Crystals that contain titanium: volume per atom and density of states near the Fermi level

This table gives the volume per atom and density of states near the Fermi level of 8 crystals that contain titanium as calculated with r2SCAN+D3(BJ)+SOC in the unnamed plane-wave code.

\begin{tabular}{lrrr}
\hline
crystal & structure & volume per atom (Å³) & DOS within 0.2 eV of the Fermi level (states/eV per atom) \\
\hline
Ti3Sn & Pmmn & 17.5 & 1.0 \\
Ti3Al & Pmmn & 16.3 & 0.8 \\
Ti3Nb3SiGe2 & P-62m & 16.0 & 0.7 \\
Ti2NbMoN2 & Imm2 & 12.4 & 0.6 \\
Ti2RuMoN2 & Imm2 & 11.4 & 0.3 \\
ZrHfTi2N4 & Pmm2 & 10.6 & 0.3 \\
TiNb2CN2 & I4/mmm & 10.5 & 0.3 \\
HfTi2TaN4 & Pmm2 & 10.2 & 0.4 \\
\hline
\end{tabular}

As a rule, where the volume per atom is larger, the density of states near the Fermi level is higher too. The tendency does not hold for Ti2RuMoN2 compared with HfTi2TaN4. With 11.4 Å³ its volume per atom is larger than the 10.2 Å³ of HfTi2TaN4, while its density of states near the Fermi level of 0.3 states/eV per atom is lower than 0.4 states/eV per atom. The 5 crystals that contain nitrogen have a mean density of states near the Fermi level of 0.4 states/eV per atom, the others one of 0.8 states/eV per atom.